# Results for films with (11-20) faces: mean nearest-neighbour distance, ionisation energy, surface energy and minimum direct gap

This table contains mean nearest-neighbour distance, ionisation energy, surface energy and minimum direct gap of 17 films with (11-20) faces. The values come from PBE calculations run in VASP 6.6.1.

```
crystal            crystal structure    film  mean nearest-neighbour distance (Å)  ionisation energy (eV)  surface energy (J/m²)  minimum direct gap (eV)
MgCdSe2(11-20)                  P3m1   4.3 Å                               2.5466                   6.185                   0.28                     2.58
La2ScAlO6(11-20)                 R-3  11.2 Å                               2.0191                   5.872                   0.99                     3.91
MgCd4Se5(11-20)                  R3m   8.7 Å                               2.6071                   5.824                   0.29                     1.55
Cd2HgSeS2(11-20)                P3m1   8.6 Å                               2.5346                   5.780                   0.23                     1.21
Zn5Te2Se2S(11-20)                R3m   4.1 Å                               2.4106                   5.705                   0.17                     2.44
CsNaCl2(11-20)                  R-3m   6.7 Å                               2.9444                   5.465                   0.16                     3.97
CdSiAs2(11-20)                   R3m   4.2 Å                               2.3858                   5.377                   0.19                     1.10
KYS2(11-20)                     R-3m   4.1 Å                               2.7406                   5.333                   0.48                     3.03
MgO(11-20)                  P6_3/mmc   7.0 Å                               1.9939                   5.315                   1.16                     2.98
GaIn2As3(11-20)                 P3m1   4.3 Å                               2.5339                   5.164                   0.35                     1.64
AlGaInAs3(11-20)                P3m1   6.2 Å                               2.5038                   5.113                   0.56                     0.70
InCuO2(11-20)                   P3m1   3.5 Å                               1.9666                   5.045                   0.44                     0.99
AlGaSbAs(11-20)                  R3m   8.4 Å                               2.5249                   4.896                   0.50                     1.08
Al3GaSb3As(11-20)                R3m  10.8 Å                               2.5985                   4.825                   0.50                     0.85
Mg3ZnO4(11-20)                  R-3m   6.0 Å                               2.0090                   4.815                   1.87                     1.40
LuYO3(11-20)                    P3m1   7.2 Å                               2.1386                   4.477                   1.38                     2.88
MgZrN2(11-20)                   R-3m   8.0 Å                               2.1503                   3.779                   2.50                     0.84
```

A higher surface energy mostly goes with a lower ionisation energy in this table. The tendency does not hold for La2ScAlO6(11-20) compared with GaIn2As3(11-20). With surface energy values of 0.99 J/m² and 0.35 J/m², their ionisation energies are 5.872 eV and 5.164 eV, so the ionisation energy of La2ScAlO6(11-20) is higher. Averaged over the 4 entries that contain selenium, the ionisation energy is 5.873 eV, compared with 5.037 eV for the rest. Of all entries, MgCdSe2(11-20) shows the highest ionisation energy (6.185 eV) and MgZrN2(11-20) the lowest (3.779 eV).